Calculated work function and density of states near the Fermi level for 8 films with (001) faces. Method: PBEsol. Code: GPAW.

```
crystal         crystal structure                     film  work function (eV)  DOS within 0.2 eV of the Fermi level (states/eV per atom)
HfTaNbSi6(001)                  –  13 Å, Hf at the surface                 3.6                                                       0.58
Al2CuPt(001)                 P2_1                   14.5 Å                 4.6                                                       0.29
NbPt2(001)                   Immm                   16.9 Å                 5.3                                                       0.78
V3Si4As2(001)                C222                   12.9 Å                 4.4                                                       0.59
LuNi4As2(001)            P4_2/mnm                    3.7 Å                 4.5                                                       0.81
RuO2(001)                  rutile                    6.2 Å                 4.5                                                       0.58
Ni3RuSi4(001)                   –   9 Å, Ru at the surface                 4.5                                                       0.45
Li2CdAg3(001)                   –  14 Å, Cd at the surface                 4.1                                                       0.38
```

No clear link between density of states near the Fermi level and work function in this table.